The table lists the defect formation energy and maximum shift of a host atom of 8 lithium interstitials in crystals that contain tellurium, which we calculate with PBEsol in the unnamed code.

\begin{tabular}{lrrrr}
\hline
crystal & crystal structure & defect & defect formation energy (eV) & max. shift of a host atom (Å) \\
\hline
ZnHg2Te3 & C2 & Li interstitial, cell of 25 atoms & -0.6 & 0.6 \\
MnZnAl4Te8 & C2 & Li interstitial, cell of 29 atoms & -0.7 & 0.3 \\
GeSn4Te5 & R-3m & Li interstitial, cell of 31 atoms & -0.3 & 0.2 \\
Mg4CdTe4Se & R-3m & Li interstitial, cell of 31 atoms & -0.8 & 0.2 \\
Cd5Te2SeS2 & R3m & Li interstitial, cell of 31 atoms & -0.5 & 0.2 \\
GeSnSb2Te5 & Cm & Li interstitial, cell of 37 atoms & -1.7 & 0.2 \\
SrZrTeO6 & P312 & Li interstitial, cell of 28 atoms & -1.5 & 0.1 \\
FeTe2 & Pnnm & Li interstitial, cell of 25 atoms & 0.3 & 0.1 \\
\hline
\end{tabular}

Sorting by the defect formation energy leaves the maximum shift of a host atom without any clear pattern. The defect formation energy ranges from -1.7 eV for the Li interstitial in GeSnSb2Te5 to 0.3 eV for the Li interstitial in FeTe2.